## Calculated longitudinal speed of sound and lattice parameter a of crystals with the Heusler structure

The table that follows gathers 18 crystals with the Heusler structure together with their longitudinal speed of sound and lattice parameter a. The values are not measured but calculated, with PET-OMat-S as implemented in UPET.

\begin{tabular}{lrr}
\hline
crystal & longitudinal speed of sound (km/s) & a (Å) \\
\hline
Hf2TiMo & 3.7 & 6.72 \\
Sc2CuAg & 4.5 & 6.70 \\
ScInCu2 & 4.7 & 6.41 \\
Ta2OsMo & 5.1 & 6.41 \\
Ti2VPt & 4.9 & 6.24 \\
Ti2CuMo & 5.6 & 6.23 \\
LiMgPd2 & 4.4 & 6.19 \\
Ti2CrPt & 5.4 & 6.18 \\
MnFeRh2 & 5.7 & 6.06 \\
TiCo2Mo & 5.3 & 6.00 \\
VFeRu2 & 5.9 & 5.99 \\
Ti2FeCo & 6.1 & 5.93 \\
TaAlFe2 & 6.3 & 5.90 \\
Mn2MoSi & 7.1 & 5.78 \\
FeCo2Ge & 5.4 & 5.74 \\
AlGaCo2 & 6.1 & 5.73 \\
CrAlFe2 & 6.9 & 5.66 \\
MnCo2Si & 6.7 & 5.63 \\
\hline
\end{tabular}

The largest lattice parameter a in the table belongs to Hf2TiMo and the smallest to MnCo2Si. On the whole, crystals with a larger lattice parameter a have a lower longitudinal speed of sound, although there are exceptions. I note an exception in Ta2OsMo and LiMgPd2. Although Ta2OsMo has a larger lattice parameter a (6.41 Å) than LiMgPd2 (6.19 Å), its longitudinal speed of sound of 5.1 km/s is higher than the 4.4 km/s found for LiMgPd2. Likewise, VFeRu2 has a larger lattice parameter a than FeCo2Ge, at 5.99 Å against 5.74 Å, while its longitudinal speed of sound of 5.9 km/s is nonetheless higher than the value of 5.4 km/s for FeCo2Ge. Averaged over the 3 crystals that contain copper, the lattice parameter a is 6.45 Å. For the remaining crystals the mean is 6.01 Å.